# Results for sheets that contain selenium: minimum direct gap and electron affinity

For 16 sheets that contain selenium, the minimum direct gap and electron affinity were calculated with PBEsol using Quantum ESPRESSO. The results are tabulated below.

| crystal | minimum direct gap (eV) | electron affinity (eV) |
|---|---|---|
| Bi2Te2Se | 1.2 | 4.609 |
| ZrHfTiSe6 | 0.6 | 5.282 |
| ZrSn2Se6 | 0.7 | 5.600 |
| Zr4Se3S5 | 0.7 | 5.303 |
| PtSnSe2S2 | 1.5 | 4.720 |
| ZrHf2Se6 | 0.5 | 5.099 |
| Y2Te2Se | 1.4 | 4.972 |
| GeSnBi4Se8 | 0.9 | 5.019 |
| Sn4TeSeS2 | 0.8 | 3.351 |
| In2Se3 | 0.7 | 5.756 |
| Tl2Se | 1.5 | 3.284 |
| HfPtSe2S2 | 0.9 | 4.992 |
| MgSc2Se4 | 1.9 | 4.185 |
| Hf3Se2S4 | 1.0 | 5.082 |
| SnPHSe3 | 1.6 | 3.899 |
| Bi2Se3 | 1.2 | 5.107 |

The minimum direct gap ranged from 0.5 eV for ZrHf2Se6 up to 1.9 eV for MgSc2Se4. In most cases, a crystal with a larger minimum direct gap showed a smaller electron affinity.

One case ran the other way: Y2Te2Se, with the larger minimum direct gap (1.4 eV against 0.8 eV for Sn4TeSeS2), had an electron affinity of 4.972 eV, larger than the 3.351 eV of Sn4TeSeS2. For the 4 crystals that contain zirconium, the mean minimum direct gap came to 0.6 eV. For the remaining crystals it came to 1.2 eV.